### Table of volume per atom and maximum atomic spin moment for crystals of space group I4mm

The table below lists 6 crystals of space group I4mm with their volume per atom and maximum atomic spin moment, all calculated with PBEsol in Quantum ESPRESSO.

```
crystal	volume per atom (Å³)	max. spin moment of an atom (μB)
CoIrRu	12.62	1.19
CoRhRu	12.40	1.08
CoNiCu	10.68	1.70
Hf2CrCN2	10.95	2.26
CoNiRu	11.38	1.20
AlCoPt	12.75	0.81
```

Crystals with a larger volume per atom mostly have a smaller maximum atomic spin moment, although this is a tendency rather than a strict rule. An exception appears with CoIrRu and CoRhRu. The maximum atomic spin moment of CoIrRu is larger (1.19 μB, against 1.08 μB for CoRhRu), even though CoIrRu has the larger volume per atom (12.62 Å³, against 12.40 Å³). The largest volume per atom in the table belongs to AlCoPt (12.75 Å³). The smallest volume per atom belongs to CoNiCu (10.68 Å³).